Listed here are 9 crystals that contain nitrogen with their density, formation energy and mean nearest-neighbour distance. All values were calculated with PET-MAD-S 1.6 in UPET.

| crystal | density (g/cm³) | formation energy (eV/atom) | mean nearest-neighbour distance (Å) |
|---|---|---|---|
| TiInN2 (P4/mmm) | 7.10 | -0.695 | 2.2201 |
| WMoN2 (C2/m) | 12.79 | -0.408 | 2.1688 |
| Ti2CN (P4/mmm) | 5.11 | -1.552 | 2.1455 |
| VN (rock salt) | 6.24 | -1.177 | 2.0526 |
| Al3In5N8 (Cmm2) | 5.92 | -0.628 | 2.0157 |
| Al3Ga5N8 (P3m1) | 5.10 | -1.038 | 1.9162 |
| CaBe2N2 (P-3m1) | 3.14 | -1.201 | 1.8698 |
| Mg3ZnSi4N8 (P1) | 3.58 | -1.295 | 1.8205 |
| SnBN2Cl (I-4m2) | 4.77 | -0.319 | 1.7863 |

Of all entries, WMoN2 has the highest density (12.79 g/cm³) and CaBe2N2 the lowest (3.14 g/cm³). There is a tendency for the density to be higher where the mean nearest-neighbour distance is larger. Compared with SnBN2Cl, CaBe2N2 has the larger mean nearest-neighbour distance (1.8698 Å against 1.7863 Å), but its density, 3.14 g/cm³, is lower than the 4.77 g/cm³ of SnBN2Cl.